For each of 8 crystals that contain potassium the table gives transverse speed of sound, elastic constant C13 and elastic constant C44 from LDA calculations run in VASP.

| crystal | structure | transverse speed of sound (km/s) | C13 (GPa) | C44 (GPa) |
|---|---|---|---|---|
| KNbO3 | R3m | 3.6 | 111.78 | 48 |
| K2TaNbO6 | P4/mmm | 4.6 | 81.66 | 98 |
| K2TaNbS6 | P4/mmm | 3.3 | 42.98 | 31 |
| K2TaNbSe6 | P4/mmm | 2.4 | 39.46 | 22 |
| CsKCdSe2 | P-4m2 | 1.4 | 23.33 | 6 |
| CsKMgSe2 | P-4m2 | 1.6 | 20.24 | 8 |
| KNaTe | P4/nmm | 1.8 | 15.52 | 10 |
| RbKSn2O3 | R-3m | 2.3 | 7.21 | 17 |

On the whole, the elastic constant C13 is higher for crystals whose transverse speed of sound is higher. An exception: RbKSn2O3 has a higher transverse speed of sound than CsKCdSe2 (2.3 km/s against 1.4 km/s), yet its elastic constant C13 is lower (7.21 GPa against 23.33 GPa). No crystal in the table exceeds KNbO3 in elastic constant C13 (111.78 GPa), and none falls below RbKSn2O3 (7.21 GPa).